Using FLEUR MaX-R8.1 with LDA, effective hole masses were calculated for 8 crystals that contain chlorine. The table gives the results. Geometries come from an earlier relaxation with r2SCAN. The mean atomic mass is not a calculated result. It follows directly from the formula.

<table>
<tr><th>crystal</th><th>structure</th><th>mean atomic mass (u)</th><th>hole mass (mₑ)</th></tr>
<tr><td>MgCl2</td><td>rutile</td><td>31.7</td><td>1.422</td></tr>
<tr><td>CdCl2</td><td>rutile</td><td>61.1</td><td>1.606</td></tr>
<tr><td>Ba2NCl</td><td>R-3m</td><td>81.0</td><td>1.680</td></tr>
<tr><td>KPbCl3</td><td>cubic perovskite</td><td>70.5</td><td>0.181</td></tr>
<tr><td>CaCl2</td><td>rutile</td><td>37.0</td><td>2.047</td></tr>
<tr><td>LiCuCl2</td><td>R-3m</td><td>35.3</td><td>1.704</td></tr>
<tr><td>PbCl2</td><td>rutile</td><td>92.7</td><td>1.242</td></tr>
<tr><td>PbCl2</td><td>Pnma</td><td>92.7</td><td>2.085</td></tr>
</table>

At 2.085 mₑ, the effective hole mass of PbCl2 (Pnma) is the largest in the set, while KPbCl3 sits at the bottom with 0.181 mₑ. Here the mean atomic mass gives no useful hint about the effective hole mass.